Maximum atomic spin moments across crystals of three elements

For 7 crystals of three elements the maximum atomic spin moments were computed with r2SCAN, using VASP, and the results are listed below. The atomic positions and cell shapes were taken from a prior PBE relaxation. The mean atomic mass is listed for reference. It is fixed by the formula rather than computed.

| crystal | structure | max. spin moment of an atom (μB) | mean atomic mass (u) |
|---|---|---|---|
| Li2CuO2 | Immm | 0.597 | 21.88 |
| TiFeH2 | Pmma | 1.819 | 26.43 |
| MgCuO2 | Ama2 | 0.633 | 29.96 |
| CaZrCo10 | P6/mmm | 1.842 | 60.05 |
| EuCuO2 | R-3m | 5.990 | 61.88 |
| CrPtO2 | R-3m | 2.884 | 69.77 |
| MgVHg6 | P-6m2 | 2.899 | 159.85 |

The largest maximum atomic spin moment in the table belongs to EuCuO2 (5.990 μB), and the smallest to Li2CuO2 (0.597 μB). In most cases, a crystal whose mean atomic mass is higher also has a maximum atomic spin moment that is larger. MgCuO2 goes against this. Its mean atomic mass is higher than that of TiFeH2 (29.96 u against 26.43 u), yet its maximum atomic spin moment is smaller (0.633 μB against 1.819 μB).